## Computed values for point defects in crystals that contain oxygen: maximum atomic orbital moment, gap between filled and empty levels and maximum atomic spin moment

This table covers 16 point defects in crystals that contain oxygen. For each, the maximum atomic orbital moment, gap between filled and empty levels and maximum atomic spin moment were computed with PBEsol+SOC. VASP 6.6.1 was used. Before these calculations, the structures had been relaxed with HSE06.

| crystal | crystal structure | defect | max. orbital moment of an atom (μB) | gap between filled and empty levels (eV) | max. spin moment of an atom (μB) |
|---|---|---|---|---|---|
| MgO | rock salt | Pd-doped, cell of 54 atoms | 0.164 | 0.86 | 1.21 |
| In2O3 | R-3c | 25% Cu | 0.082 | 0.24 | 0.88 |
| PbTiO3 | P4mm | 25% V | 0.043 | 0.62 | 0.89 |
| YTaO4 | C2/c | Mo-doped, cell of 24 atoms | 0.037 | 0.19 | 0.74 |
| HfSiO4 | I4_1/amd | 25% V | 0.036 | 0.48 | 1.00 |
| Al2O3 | R-3c | Fe-doped, cell of 40 atoms | 0.018 | 0.89 | 3.99 |
| Ta2O5 | Pmmn | 25% Cr | 0.014 | 0.59 | 0.97 |
| LiH3C3N3ClO3 | R3m | H vacancy, cell of 27 atoms | 0.010 | 0.75 | 0.40 |
| SnO2 | P4_2/mnm | As-doped, cell of 24 atoms | 0.006 | 0.00 | 0.35 |
| KPH2O4 | Fdd2 | Si-doped, cell of 32 atoms | 0.005 | 0.28 | 0.37 |
| LaTaO4 | Cmc2_1 | Sn-doped, cell of 24 atoms | 0.004 | 0.32 | 0.50 |
| CaMoO4 | I4_1/a | P-doped, cell of 24 atoms | 0.003 | 0.49 | 0.29 |
| LaVO4 | P2_1/c | Hf-doped, cell of 24 atoms | 0.002 | 0.42 | 0.50 |
| SiO2 | P3_221 | Mg-doped, cell of 27 atoms | 0.002 | 0.60 | 0.38 |
| Li3NbO4 | I-43m | N-doped, cell of 32 atoms | 0.001 | 0.39 | 0.46 |
| ZnSiO3 | R3m | 4.76% N | 0.000 | 0.78 | 0.49 |

At the top of the range in maximum atomic spin moment stands Fe-doped Al2O3, with 3.99 μB. At the bottom stands P-doped CaMoO4, with 0.29 μB. The maximum atomic spin moment and the maximum atomic orbital moment tend to rise together. A larger maximum atomic spin moment is mostly found with a larger maximum atomic orbital moment. Against this tendency, the maximum atomic orbital moment of ZnSiO3 with 4.76% N (0.000 μB) is smaller than that of As-doped SnO2 (0.006 μB), although ZnSiO3 with 4.76% N has a larger maximum atomic spin moment (0.49 μB against 0.35 μB).